# Calculated density, formation energy and volume per atom for crystals of four elements

We start from a table of 10 crystals of four elements. The columns give the density, formation energy and volume per atom, which were obtained from PBEsol calculations run in GPAW 26.7.0. Note the difference in kind here: the mean atomic mass comes from the formula alone, not from the calculations.

```
crystal              density (g/cm³)  mean atomic mass (u)  formation energy (eV/atom)  volume per atom (Å³)
Li3TaTe2Se2 (F-43m)             3.93                  76.9                       -0.78                  32.5
Sr2Al2GaGe (Pmm2)               4.02                  61.9                       -0.44                  25.6
Al8CoCu2Ru (I4/mmm)             4.38                  41.9                       -0.23                  15.9
Cs2SnPbBr6 (P4/mmm)             4.51                 107.1                       -1.38                  39.5
Ti2NiSe2S2 (Cm)                 5.44                  53.8                       -1.13                  16.4
SrCu4CS (P-6m2)                 5.47                  55.1                        0.47                  16.7
TaNbMoSi6 (P222_1)              7.09                  59.8                       -0.59                  14.0
La4Zr2HfO12 (R-3)               7.20                  58.3                       -3.54                  13.5
ZrHf2TiO8 (P-4m2)               8.11                  52.0                       -3.36                  10.6
HfTaWC3 (Imm2)                 14.50                  96.6                       -0.53                  11.1
```

Now compare volume per atom with density. On the whole, the crystals with a larger volume per atom are the ones whose density is lower. An exception appears with Cs2SnPbBr6 and Sr2Al2GaGe. Although Cs2SnPbBr6 has the larger volume per atom (39.5 Å³ against 25.6 Å³), its density of 4.51 g/cm³ is higher than the 4.02 g/cm³ of Sr2Al2GaGe.

Density is mean atomic mass over volume per atom. For Cs2SnPbBr6 the volume per atom is larger, but the mean atomic mass is higher as well (107.1 u against 61.9 u for Sr2Al2GaGe), and that is what makes Cs2SnPbBr6 the denser one. Among the crystals, 3 contain hafnium. Their volume per atom averages 11.7 Å³, and that of the other crystals averages 22.9 Å³. Reading down the volume per atom column, Cs2SnPbBr6 has the largest value at 39.5 Å³, and ZrHf2TiO8 has the smallest at 10.6 Å³.